Calculated maximum atomic spin moments of crystals with the spinel structure that contain oxygen

The table below lists the maximum atomic spin moments of 6 crystals with the spinel structure that contain oxygen, calculated with SCAN in VASP. The geometries were not relaxed in these calculations but taken from an earlier relaxation with r2SCAN. The column for mean atomic mass requires no calculation of the kind described above. It is determined by the formula.

```json
[
  {"crystal": "MnAl2O4", "max. spin moment of an atom (μB)": 4.466, "mean atomic mass (u)": 24.70},
  {"crystal": "V2MnO4", "max. spin moment of an atom (μB)": 4.363, "mean atomic mass (u)": 31.55},
  {"crystal": "Ti2MnO4", "max. spin moment of an atom (μB)": 4.334, "mean atomic mass (u)": 30.67},
  {"crystal": "MnFe2O4", "max. spin moment of an atom (μB)": 4.120, "mean atomic mass (u)": 32.95},
  {"crystal": "Cr2CoO4", "max. spin moment of an atom (μB)": 2.855, "mean atomic mass (u)": 32.42},
  {"crystal": "CuRh2O4", "max. spin moment of an atom (μB)": 0.399, "mean atomic mass (u)": 47.62}
]
```

The maximum atomic spin moment and the mean atomic mass tend to move in opposite directions: where the maximum atomic spin moment is larger, the mean atomic mass is mostly lower. The tendency does not hold for V2MnO4 and Ti2MnO4. Although the maximum atomic spin moment of V2MnO4 is larger (4.363 μB, compared with 4.334 μB), its mean atomic mass of 31.55 u is higher than the 30.67 u of Ti2MnO4. MnAl2O4 shows the largest maximum atomic spin moment, 4.466 μB, whereas CuRh2O4 shows the smallest, 0.399 μB.